### Volume per atom and density across crystals of space group Amm2

What follows are the calculated volume per atom and density of 9 crystals of space group Amm2. The method was r2SCAN, and the program was VASP. The mean atomic mass comes from the formula alone, not from the calculations.

```
crystal      volume per atom (Å³)  mean atomic mass (u)  density (g/cm³)
Al2B2AsP3                    16.4                 30.43             3.08
Si8Ge7C                      19.6                 46.57             3.94
Si7Pb                        22.1                 50.47             3.79
VWBC                          9.4                 64.40            11.42
Al2Ga2Sb3P                   26.9                 73.71             4.56
Ti2TaPd3Ge3                  15.6                 90.43             9.61
Ta2W3C2N3                    10.6                 97.95            15.38
TaW2CN2                      10.4                 98.11            15.60
Ru2W3Mo                      15.2                141.60            15.43
```

- In most cases, the crystals with the higher density show the smaller volume per atom.
- The tendency does not hold for Al2Ga2Sb3P and Al2B2AsP3. Of the two, Al2Ga2Sb3P has the higher density, at 4.56 g/cm³ compared with 3.08 g/cm³. But its volume per atom of 26.9 Å³ is larger than the 16.4 Å³ of Al2B2AsP3.
- Al2Ga2Sb3P has more room per atom than Al2B2AsP3, yet it is the denser of the two. The reason is the mass of its atoms. They weigh 73.71 u on average, against 30.43 u for Al2B2AsP3. Density is mean atomic mass divided by volume per atom, so the heavier atoms more than make up for the extra room.
- The volume per atom is largest for Al2Ga2Sb3P (26.9 Å³) and smallest for VWBC (9.4 Å³).

Whether all of these crystals can be made is a question these calculations leave open. Some exist only on paper.